For 14 crystals of space group Pm-3m that contain fluorine we have calculated the density, lattice parameter a and band gap with PBE, using VASP, and the results are collected in the following table. The mean atomic mass needs no calculation of this kind, since the formula determines it.

```
crystal  density (g/cm³)  mean atomic mass (u)   a (Å)  band gap (eV)
NaLi3F4             2.54                    15  4.2796            7.6
Li4ClF3             2.28                    15  4.4390            7.4
Na3LiF4             2.62                    19  4.5814            6.4
Li4Cl3F             2.09                    19  4.9550            5.9
KNa3F4              2.52                    23  4.9512            5.5
Na4ClF3             2.38                    23  5.0482            5.4
Na4Cl3F             2.15                    27  5.5201            4.9
Mg3CdF8             4.14                    28  5.1331            4.6
RbNa3F4             2.87                    29  5.1113            4.7
Ca3CdF8             3.82                    32  5.5114            4.9
Sr3CdF8             4.55                    44  5.7718            4.7
Ba3CaF8             4.50                    50  6.0649            6.1
Ba3CdF8             5.06                    56  6.0535            4.5
Ba3PbF8             5.43                    64  6.1772            5.4
```

The lattice parameter a spans a range from 4.2796 Å for NaLi3F4 up to 6.1772 Å for Ba3PbF8. The lattice parameter a tends to follow the mean atomic mass. Crystals whose mean atomic mass is higher mostly show a larger lattice parameter a, though not in every case.

RbNa3F4 is an exception: its mean atomic mass is higher than that of Na4Cl3F (29 u against 27 u), yet its lattice parameter a is smaller, 5.1113 Å against 5.5201 Å. Among the 3 crystals that contain barium, the mean lattice parameter a is 6.0985 Å. The remaining crystals have a mean of 5.0275 Å.

Band gaps calculated with PBE are usually smaller than measured ones.